Crystals of space group F-43m: formation energy and mean nearest-neighbour distance

Calculations with PET-OMat-S in UPET give the formation energy and mean nearest-neighbour distance of the 13 crystals of space group F-43m listed in the table below. One column stands apart: the mean atomic mass is fixed by the formula and is not a result of the calculations.

```
crystal     mean atomic mass (u)  formation energy (eV/atom)  mean nearest-neighbour distance (Å)
MnCoNi2                       58                        0.05                                2.457
Li2GaAu                       70                       -0.53                                2.701
TiRh4W                       107                       -0.02                                2.672
Ag2AuBi                      155                        0.09                                3.021
Li2GaRh                       47                       -0.48                                2.598
NiCuRh4S8                     56                       -0.46                                2.282
GaNiCuPd                      75                       -0.32                                2.566
ZnCr4CuSe8                    69                       -0.54                                2.464
MnZnCo4S8                     44                       -0.49                                2.279
FeCoNi2                       58                        0.03                                2.438
GaW4S8                        82                       -0.67                                2.347
Mg2CdPb                       92                       -0.01                                3.198
MnInNiIr                     105                       -0.10                                2.690
```

Crystals with a higher mean atomic mass tend to have a larger mean nearest-neighbour distance as well, though the rule is not without exceptions. Compare GaW4S8 with Li2GaRh. The mean atomic mass is 82 u for GaW4S8 and 47 u for Li2GaRh, so that of GaW4S8 is higher. Even so, the mean nearest-neighbour distance of GaW4S8, 2.347 Å, is smaller than that of Li2GaRh, 2.598 Å. The largest mean nearest-neighbour distance in the table belongs to Mg2CdPb (3.198 Å), the smallest to MnZnCo4S8 (2.279 Å). It should be kept in mind that such calculations say nothing about whether each of these crystals can actually be made. Some of them exist only on paper.